The table collects rev-vdW-DF2 results from VASP for the mean nearest-neighbour distance and formation energy of 15 crystals of space group C2/m. The calculations do not produce the mean atomic mass, which follows from the chemical formula.

```json
[
  {"crystal": "AlSe", "mean nearest-neighbour distance (Å)": 2.48, "mean atomic mass (u)": 53, "formation energy (eV/atom)": -0.68},
  {"crystal": "Zn2Si2Te3S3", "mean nearest-neighbour distance (Å)": 2.45, "mean atomic mass (u)": 67, "formation energy (eV/atom)": -0.27},
  {"crystal": "CoNiBr4", "mean nearest-neighbour distance (Å)": 2.54, "mean atomic mass (u)": 73, "formation energy (eV/atom)": -0.54},
  {"crystal": "PtWS4", "mean nearest-neighbour distance (Å)": 2.41, "mean atomic mass (u)": 85, "formation energy (eV/atom)": -0.43},
  {"crystal": "ZrHfSe3S", "mean nearest-neighbour distance (Å)": 2.64, "mean atomic mass (u)": 90, "formation energy (eV/atom)": -1.45},
  {"crystal": "Sb2TeSeS", "mean nearest-neighbour distance (Å)": 2.85, "mean atomic mass (u)": 96, "formation energy (eV/atom)": -0.27},
  {"crystal": "HfSeS", "mean nearest-neighbour distance (Å)": 2.59, "mean atomic mass (u)": 97, "formation energy (eV/atom)": -1.53},
  {"crystal": "PtSn3Se8", "mean nearest-neighbour distance (Å)": 2.62, "mean atomic mass (u)": 99, "formation energy (eV/atom)": -0.37},
  {"crystal": "MnBiSe3", "mean nearest-neighbour distance (Å)": 2.55, "mean atomic mass (u)": 100, "formation energy (eV/atom)": -0.30},
  {"crystal": "Au2WS4", "mean nearest-neighbour distance (Å)": 2.29, "mean atomic mass (u)": 101, "formation energy (eV/atom)": -0.17},
  {"crystal": "PtSnSe4", "mean nearest-neighbour distance (Å)": 2.57, "mean atomic mass (u)": 105, "formation energy (eV/atom)": -0.36},
  {"crystal": "AlCuSb4Te8", "mean nearest-neighbour distance (Å)": 2.91, "mean atomic mass (u)": 114, "formation energy (eV/atom)": -0.13},
  {"crystal": "W2Mo3", "mean nearest-neighbour distance (Å)": 2.73, "mean atomic mass (u)": 131, "formation energy (eV/atom)": -0.01},
  {"crystal": "Bi2Sb2Te5Se", "mean nearest-neighbour distance (Å)": 3.05, "mean atomic mass (u)": 138, "formation energy (eV/atom)": -0.20},
  {"crystal": "Bi4Te3Se3", "mean nearest-neighbour distance (Å)": 2.98, "mean atomic mass (u)": 146, "formation energy (eV/atom)": -0.29}
]
```

In most cases, the crystal with the higher mean atomic mass also has the larger mean nearest-neighbour distance. The tendency does not hold for Au2WS4 and ZrHfSe3S. With a mean atomic mass of 101 u, Au2WS4 exceeds ZrHfSe3S (90 u) in this respect, but its mean nearest-neighbour distance of 2.29 Å is smaller than that of ZrHfSe3S, which is 2.64 Å.